Calculated mean nearest-neighbour distance, minimum direct gap and effective hole mass (method PBE+D3(BJ), code VASP 6.6.1) are tabulated for 11 single layers.

| crystal | mean nearest-neighbour distance (Å) | minimum direct gap (eV) | hole mass (mₑ) |
|---|---|---|---|
| InBiTe2Se | 2.96 | 0.8 | 0.2 |
| ZrSe2 | 2.69 | 1.1 | 0.2 |
| Sn5SeS9 | 2.59 | 1.1 | 0.4 |
| ZnSnTe2 | 2.71 | 1.2 | 0.2 |
| In6Te3Se2S | 2.72 | 1.3 | 0.6 |
| GaAgBr4 | 2.60 | 1.4 | 0.9 |
| Y2Bi2Te3Se3 | 2.93 | 1.6 | 0.5 |
| W2TeS3 | 2.46 | 1.6 | 0.5 |
| W2MoTeS5 | 2.44 | 1.7 | 0.5 |
| Sn3PbO4 | 2.22 | 2.8 | 4.4 |
| YCl3 | 2.64 | 5.0 | 1.6 |

The 6 crystals that contain tellurium have a mean effective hole mass of 0.4 mₑ. For the others, the mean is 1.5 mₑ. Across the table, minimum direct gap and effective hole mass largely rise together.

W2MoTeS5 and GaAgBr4 do not follow this: W2MoTeS5 has the larger minimum direct gap (1.7 eV against 1.4 eV), but its effective hole mass is smaller (0.5 mₑ against 0.9 mₑ). Y2Bi2Te3Se3 and In6Te3Se2S also depart from the trend. The minimum direct gap of Y2Bi2Te3Se3 is larger, 1.6 eV compared with 1.3 eV, but its effective hole mass of 0.5 mₑ is smaller than the 0.6 mₑ of In6Te3Se2S.